# The density, mean nearest-neighbour distance and density of states near the Fermi level of crystals that contain oxygen

Using VASP 6.6.1 and the r2SCAN method, we computed the density, mean nearest-neighbour distance and density of states near the Fermi level for 15 crystals that contain oxygen, and the table gathers them in one place. Unlike the other columns, the mean atomic mass requires no calculation of the crystal. The formula alone fixes it.

| crystal | structure | density (g/cm³) | mean nearest-neighbour distance (Å) | mean atomic mass (u) | DOS within 0.2 eV of the Fermi level (states/eV per atom) |
|---|---|---|---|---|---|
| Co2CuPtO4 | P2/m | 9.114 | 1.90 | 55.1 | 0.27 |
| CsLaTa2O6 | Fm-3m | 8.898 | 2.21 | 73.0 | 0.30 |
| TlMo2BiO6 | Pmm2 | 8.845 | 2.10 | 70.1 | 0.26 |
| NbOsO4 | Cmmm | 8.446 | 2.01 | 57.9 | 0.49 |
| HfVO4 | P4/mmm | 8.323 | 2.10 | 48.9 | 0.13 |
| Cd3SeO2 | P-3m1 | 7.682 | 2.48 | 74.7 | 0.12 |
| LaAgO3 | cubic perovskite | 7.313 | 2.20 | 59.0 | 0.17 |
| CeCdCuO4 | I4mm | 7.193 | 2.12 | 54.3 | 0.12 |
| KNbCdWO6 | F-43m | 6.978 | 2.13 | 52.4 | 0.29 |
| La2TiVO6 | Fm-3m | 6.472 | 2.11 | 47.3 | 0.22 |
| CeCO | C2/m | 6.269 | 1.99 | 56.0 | 1.50 |
| TiO | rock salt | 5.455 | 2.13 | 31.9 | 0.63 |
| Fe3SeO6 | R3 | 5.106 | 1.88 | 34.2 | 0.86 |
| Ca2NbSnO6 | I4/m | 5.061 | 2.11 | 38.8 | 0.61 |
| MgCuO2 | P-6m2 | 4.608 | 2.01 | 30.0 | 0.44 |

No crystal here exceeds Co2CuPtO4 in density, which reaches 9.114 g/cm³, and none falls below MgCuO2, at 4.608 g/cm³. There is a general tendency in the table for a higher density to go along with a higher mean atomic mass.

The tendency does not hold everywhere. Compared with Cd3SeO2, Co2CuPtO4 has a higher density (9.114 g/cm³ against 7.682 g/cm³) but a lower mean atomic mass (55.1 u against 74.7 u). At first it may seem odd that Cd3SeO2 is less dense than Co2CuPtO4 while having the heavier atoms. The reason is that each atom takes up more room, 16.15 Å³ compared with 10.03 Å³, and that more than offsets the extra mass. Another case of this kind involves HfVO4 and CeCO. With a higher density of 8.323 g/cm³ against 6.269 g/cm³ for CeCO, HfVO4 might be expected to follow the tendency, yet its mean atomic mass of 48.9 u is lower than the 56.0 u found for CeCO. The atoms of CeCO are heavier than those of HfVO4, yet CeCO is still the less dense crystal. This is because its atoms are more spread out, with a volume per atom of 14.84 Å³ against 9.76 Å³.